The table lists the densities of 10 crystals that contain potassium, calculated with PBE in VASP. The formula alone fixes the mean atomic mass, so it is not a calculated result.

| crystal | mean atomic mass (u) | density (g/cm³) |
|---|---|---|
| K3BaF5 (P-62m) | 38.85 | 2.98 |
| KSi2 (Pcc2) | 31.76 | 1.62 |
| KMg6Si (Amm2) | 26.63 | 1.71 |
| KAs3 (I4/mmm) | 65.97 | 4.84 |
| KHfS2 (P-6m2) | 70.43 | 5.32 |
| K2In2Ag3 (P-6m2) | 90.21 | 4.10 |
| KNd2Sb3 (P6mm) | 115.48 | 5.98 |
| KI (CsCl type) | 83.00 | 3.36 |
| K5Au (P-6m2) | 65.41 | 1.56 |
| KAl3O (P4mm) | 27.21 | 1.92 |

A higher density tends to go with a higher mean atomic mass. KAl3O and K5Au go against this tendency: KAl3O has the higher density (1.92 g/cm³ against 1.56 g/cm³), yet its mean atomic mass is lower (27.21 u against 65.41 u). K5Au has heavier atoms than KAl3O, yet it is less dense. The reason is the larger volume per atom of K5Au, 69.64 Å³ compared with 23.54 Å³, and density is mass per volume. Of all entries, KNd2Sb3 reaches the highest density (5.98 g/cm³), while K5Au stays at the lowest (1.56 g/cm³). With PBE, volumes usually turn out slightly larger than measured, so the densities fall slightly short.